Below, 12 crystals of space group P-6m2 that contain nitrogen are compared by their volume per atom and formation energy. Every entry is a calculated result, obtained with PET-OMat-S in UPET 0.3.1.

| crystal | volume per atom (Å³) | formation energy (eV/atom) |
|---|---|---|
| Cd3BiAs2N | 27.3 | 0.2858 |
| GaInN2 | 13.6 | 0.0640 |
| Ga3InN4 | 12.6 | -0.0810 |
| Ti2CN | 11.7 | -1.2003 |
| Al3InN4 | 11.5 | -0.8078 |
| Ta2Nb3N5 | 11.0 | -1.1731 |
| Ta2W3N5 | 10.6 | -0.5908 |
| TaNiN2 | 10.3 | -0.2580 |
| W2Mo5N7 | 10.2 | -0.3541 |
| RuMoCN | 10.1 | 0.2389 |
| CrMo3N4 | 9.6 | -0.4858 |
| CrRuCN | 9.1 | 0.1923 |

Knowing the formation energy of a crystal in this table says little about its volume per atom. The volume per atom ranges from 9.1 Å³ for CrRuCN to 27.3 Å³ for Cd3BiAs2N.